## Table: formation energy, static permittivity and shear modulus of crystals of space group Pmm2 that contain oxygen

The table below lists the formation energy, static permittivity and shear modulus of 9 crystals of space group Pmm2 that contain oxygen, calculated with PBEsol in VASP 6.6.1. No calculation was needed for the mean atomic mass, which is obtained from the formula.

```
crystal    formation energy (eV/atom)  static relative permittivity  shear modulus (GPa)  mean atomic mass (u)
BaZr2SnO6                       -2.96                            73                65.32                  53.4
Cs2TaNbO6                       -2.60                            21                31.98                  63.6
ZrHfTeO3                        -2.73                            32                28.63                  74.2
NaYSO                           -2.08                             7                 7.20                  40.0
BaTi2SnO6                       -2.80                            44                48.24                  44.8
BaCaZr2O6                       -3.34                            37                66.26                  45.6
MgZnO2                          -2.08                            16                42.41                  30.4
Li2TaNbO6                       -2.65                            36                70.32                  38.4
SrTi2PbO6                       -2.85                           167                74.38                  48.7
```

On the whole, the shear modulus is higher where the static permittivity is higher. BaZr2SnO6 and Li2TaNbO6 go against this tendency. The static permittivity is higher for BaZr2SnO6 (73) than for Li2TaNbO6 (36), whereas the shear modulus of BaZr2SnO6, 65.32 GPa, is lower than that of Li2TaNbO6, 70.32 GPa. ZrHfTeO3 and MgZnO2 also go against the trend. The static permittivity of ZrHfTeO3 is higher than that of MgZnO2 (32 and 16 respectively), but the shear modulus of ZrHfTeO3, at 28.63 GPa, is lower than the 42.41 GPa found for MgZnO2. The highest shear modulus here is that of SrTi2PbO6, 74.38 GPa, and the lowest is found for NaYSO, 7.20 GPa.